For 14 crystals that contain copper, the mean nearest-neighbour distance and density of states near the Fermi level were calculated with PBE, using Quantum ESPRESSO, and are listed in the table.

```
crystal             mean nearest-neighbour distance (Å)  DOS within 0.2 eV of the Fermi level (states/eV per atom)
Sc2Cu3Ru3C2 (P4mm)                                 2.14                                                        0.4
AlInCuO4 (R3m)                                     1.96                                                        0.4
Cu3AgPt (R3m)                                      2.63                                                        0.3
Cd2Cu2N (P4/mmm)                                   2.25                                                        0.4
AlCu2Au (F-43m)                                    2.64                                                        0.3
CuIr2 (I4/mcm)                                     2.42                                                        1.5
CuAu (P4/mmm)                                      2.74                                                        0.3
SrCu2O3 (Cmmm)                                     2.03                                                        0.3
Zn2Cu3 (R-3m)                                      2.58                                                        0.3
Cu6AgPt (P-6m2)                                    2.60                                                        0.3
Zn3CuAg (P3m1)                                     2.52                                                        0.3
Cu2AgSb (P-6m2)                                    2.59                                                        0.5
CuPt3 (Cu3Au type)                                 2.75                                                        0.9
CuRh (NiAs type)                                   2.64                                                        1.4
```

There is no clear connection between the mean nearest-neighbour distance and the density of states near the Fermi level of these crystals.